Calculated values of defect formation energy and gap between filled and empty levels across point defects in crystals that contain rubidium

The table below lists the defect formation energy and gap between filled and empty levels of 13 point defects in crystals that contain rubidium, calculated with r2SCAN in GPAW.

| crystal | crystal structure | defect | defect formation energy (eV) | gap between filled and empty levels (eV) |
|---|---|---|---|---|
| Rb2Li2SeS | P2_1/m | S vacancy, cell of 23 atoms | 5.140 | 1.16 |
| CsRbH2 | P4/mmm | Rb vacancy, cell of 31 atoms | 2.545 | 0.00 |
| CsRbPdCl6 | F-43m | Rb vacancy, cell of 35 atoms | 6.106 | 0.00 |
| RbNaF2 | R-3m | F vacancy, cell of 27 atoms | 6.617 | 0.41 |
| RbZn4As3 | P4/mmm | F interstitial, cell of 33 atoms | −2.575 | 0.00 |
| RbAuIBr2 | P-1 | Br vacancy (4-fold site), cell of 29 atoms | 1.335 | 0.00 |
| Rb4TeS | R-3m | S vacancy, cell of 23 atoms | 4.187 | 0.65 |
| RbH | rock salt | H vacancy, cell of 31 atoms | 0.988 | 0.82 |
| Rb3TaO8 | I-42m | Rb vacancy (12-fold site), cell of 23 atoms | 4.497 | 0.00 |
| RbNiCl3 | P6_3/mmc | Rb vacancy, cell of 29 atoms | 5.103 | 0.00 |
| Cs3RbF4 | Pm-3m | F vacancy (next to 4 Cs and 2 Rb), cell of 31 atoms | 6.244 | 0.58 |
| RbCdF3 | cubic perovskite | F vacancy, cell of 39 atoms | 5.412 | 0.31 |
| CsRbTeSe4 | Cm | Te-on-Se antisite (site 2 of 2), cell of 28 atoms | 0.194 | 1.23 |

The S vacancy in Rb2Li2SeS and the Rb vacancy in RbNiCl3 have almost the same defect formation energy (5.140 eV and 5.103 eV) but clearly different values of gap between filled and empty levels (1.16 eV and 0.00 eV). No clear trend links the defect formation energy to the gap between filled and empty levels across this set. The defects are neutral, and their energies are for atoms exchanged with the pure elements.